The table below lists the density of states near the Fermi level and maximum atomic spin moment of 7 films with (001) faces, all calculated with r2SCAN in the unnamed code. The crystal structures were relaxed beforehand with PBEsol, a different method from the one used for these values.

| crystal | crystal structure | film | DOS within 0.2 eV of the Fermi level (states/eV per atom) | max. spin moment of an atom (μB) |
|---|---|---|---|---|
| Mn3Te2Se4(001) | – | 9 Å, Te at the surface | 0.346 | 3.8 |
| SrVPbO4(001) | – | 13 Å, Pb at the surface | 0.361 | 0.8 |
| CoCu(001) | P2/m | 12.1 Å | 0.495 | 1.9 |
| AlCo(001) | – | 12 Å, Al at the surface | 0.520 | 1.5 |
| AlCo2Cu(001) | C2/c | 8.3 Å | 0.584 | 1.9 |
| Fe3Cu(001) | – | 14 Å, Cu at the surface | 0.716 | 2.7 |
| MnFeCo4(001) | – | 8 Å, Mn at the surface | 0.784 | 3.6 |

Knowing the maximum atomic spin moment of a crystal here tells you little about its density of states near the Fermi level. Mn3Te2Se4(001) has the largest maximum atomic spin moment in the table, at 3.8 μB, and SrVPbO4(001) the smallest, at 0.8 μB.